## Computed longitudinal speed of sound and elastic constant C12 for crystals of three elements

Here we report calculated longitudinal speed of sound and elastic constant C12 for 10 crystals of three elements. All values come from PET-OMat-S calculations run in UPET.

| crystal | longitudinal speed of sound (km/s) | C12 (GPa) |
|---|---|---|
| Sc5In2N7 (I4/mmm) | 7.962 | 67.14 |
| TaMoN2 (P6_3/mmc) | 7.495 | 218.17 |
| AlMoN2 (P3m1) | 7.448 | 194.16 |
| MgZn4S5 (R3m) | 5.469 | 49.00 |
| TaGaSi (P3_212) | 5.189 | 53.94 |
| Ga2AsP (P-4m2) | 5.169 | 21.04 |
| FeCo2Sn (Heusler) | 4.882 | 141.61 |
| RbBiSe2 (R-3m) | 3.132 | 14.79 |
| CrCdTe2 (R3m) | 3.046 | 33.24 |
| GaTlTe2 (I4/mcm) | 2.248 | 13.18 |

TaMoN2 has the highest elastic constant C12 in the table, at 218.17 GPa, and GaTlTe2 has the lowest elastic constant C12, at 13.18 GPa. Broadly, where the elastic constant C12 is higher, the longitudinal speed of sound is higher too. FeCo2Sn and MgZn4S5 run against this pattern. FeCo2Sn has the higher elastic constant C12 (141.61 GPa vs. 49.00 GPa), and still its longitudinal speed of sound, 4.882 km/s, is lower than the 5.469 km/s found for MgZn4S5. Averaged over the 3 crystals that contain nitrogen, the elastic constant C12 is 159.82 GPa. For the remaining crystals it is 46.69 GPa.